**Computed density of states near the Fermi level, substitution energy and change in volume per atom across point defects in crystals that contain niobium**

This table collects calculated density of states near the Fermi level, substitution energy and change in volume per atom for 14 point defects in crystals that contain niobium, obtained with r2SCAN in VASP.

| crystal | crystal structure | defect | DOS within 0.4 eV of the Fermi level (states/eV per atom) | substitution energy (eV) | change in volume (%) |
|---|---|---|---|---|---|
| Hf2TaNbN4 | P-6m2 | Na-doped, cell of 32 atoms | 0.28 | 1.15 | -0.34 |
| Nb6AlGa | Pm-3 | Zn-doped, cell of 32 atoms | 1.17 | 0.92 | -0.06 |
| NbAlRu2 | Heusler | Ta-doped, cell of 32 atoms | 0.07 | -0.30 | -0.02 |
| TiNbAl2Ru4 | P4/mmm | Ga-doped, cell of 32 atoms | 0.60 | 0.60 | 0.05 |
| NbN | WC type | Pt-doped, cell of 36 atoms | 0.13 | 4.92 | 0.49 |
| Ti4Nb3Al9 | P4/mmm | Mg-doped, cell of 32 atoms | 0.54 | 1.19 | 0.72 |
| NbAl3 | I4/mmm | Hg-doped, cell of 36 atoms | 0.21 | 1.43 | 1.06 |
| NbB2 | P6/mmm | Zr-doped, cell of 24 atoms | 0.31 | -0.89 | 1.30 |
| HfNb3C4 | R-3m | Y-doped, cell of 32 atoms | 0.31 | 1.58 | 1.40 |
| Ti2NbN3 | I4/mmm | Sn-doped, cell of 30 atoms | 0.44 | 5.19 | 1.44 |
| Nb3B2 | P4/mbm | P-doped, cell of 30 atoms | 0.28 | -0.55 | 1.69 |
| Nb2SnC | P6_3/mmc | P-doped, cell of 32 atoms | 0.48 | 0.65 | 2.50 |
| NbSiC2 | P6_3mc | P-doped, cell of 32 atoms | 0.36 | -0.16 | 2.94 |
| NbH2 | fluorite | C-doped, cell of 24 atoms | 0.40 | 1.68 | 4.59 |

The data give no sign of a clear connection between change in volume per atom and substitution energy. For the 3 crystals that contain nitrogen, the mean substitution energy comes to 3.75 eV. The remaining crystals average 0.56 eV. Each defect is neutral, and its energy is defined by exchange of atoms with the pure elements.